### Crystals of space group R3m: elastic constant C13, volume per atom, maximum zone-centre phonon frequency without LO shift and elastic constant C33

Calculations with PET-OMat-S in UPET 0.3.1 gave the elastic constant C13, volume per atom, maximum zone-centre phonon frequency without LO shift and elastic constant C33 of 10 crystals of space group R3m. The table shows the results.

| crystal | C13 (GPa) | volume per atom (Å³) | max. phonon at Γ, no LO shift (cm⁻¹) | C33 (GPa) |
|---|---|---|---|---|
| GaIn4Sb3As2 | 23.20 | 32.7 | 203 | 81.11 |
| Ga2In3Sb4As | 20.88 | 32.5 | 228 | 82.02 |
| Ga3In4As7 | 27.33 | 27.2 | 245 | 104.50 |
| Y2CoAgBi2 | 47.27 | 24.8 | 179 | 117.61 |
| Al2Ga2In3P7 | 35.71 | 23.2 | 439 | 141.95 |
| Zn5AlAgSn | 41.71 | 18.2 | 209 | 80.19 |
| Al2In2AsN5 | 83.23 | 13.5 | 699 | 194.15 |
| LiCoSeO | 8.27 | 12.6 | 415 | 37.88 |
| NbRuCN | 136.88 | 10.9 | 684 | 217.35 |
| Nb3VWC5 | 207.20 | 10.8 | 647 | 473.83 |

The elastic constant C33 tends to follow the elastic constant C13. When the elastic constant C13 is higher, the elastic constant C33 is mostly higher. Zn5AlAgSn and Ga2In3Sb4As break the pattern. The elastic constant C13 is 41.71 GPa for Zn5AlAgSn and 20.88 GPa for Ga2In3Sb4As. The elastic constant C33 is 80.19 GPa for Zn5AlAgSn and 82.02 GPa for Ga2In3Sb4As, so that of Zn5AlAgSn is lower. The elastic constant C13 is highest for Nb3VWC5, at 207.20 GPa. It is lowest for LiCoSeO, at 8.27 GPa. We can split the table in two. The 4 crystals that contain gallium average 26.78 GPa in elastic constant C13. The others average 87.43 GPa.

Some of these crystals exist only on paper. Calculations of this kind do not show which of them can be made.